This table covers 14 crystals of space group C2/c that contain nitrogen. The columns give formation energy and band gap, calculated with PBEsol in GPAW. No calculation is needed for the mean atomic mass. The formula gives it.

```
crystal    formation energy (eV/atom)  band gap (eV)  mean atomic mass (u)
HfTi2CN2                      −1.5886            0.0                 52.37
TiTaNbN3                      −1.4230            0.0                 60.62
Zr2CN                         −1.5013            0.0                 52.12
Zr2HfN3                       −1.9448            0.0                 67.16
Ti3CN2                        −1.6059            0.0                 30.60
Sc2AlN3                       −1.7325            0.4                 26.49
AlIn2N3                       −0.2083            0.9                 49.77
Sc2InN3                       −1.2900            1.3                 41.13
Y2InN3                        −1.1781            1.4                 55.78
ScAlInN3                      −0.9559            1.9                 38.13
SrTe2C2N2                     −0.1016            2.2                 56.41
SrSe2C2N2                     −0.2843            3.2                 42.51
SrC2S2N2                      −0.4495            3.7                 29.11
SrC2N2O2                      −1.1568            5.2                 24.52
```

4 crystals contain strontium. Their mean band gap is 3.6 eV. For the others it is 0.6 eV. A larger band gap mostly goes with a higher formation energy. SrC2N2O2 and AlIn2N3 break the trend. The band gap is larger for SrC2N2O2 (5.2 eV) than for AlIn2N3 (0.9 eV). The formation energy is lower for SrC2N2O2 (−1.1568 eV/atom) than for AlIn2N3 (−0.2083 eV/atom).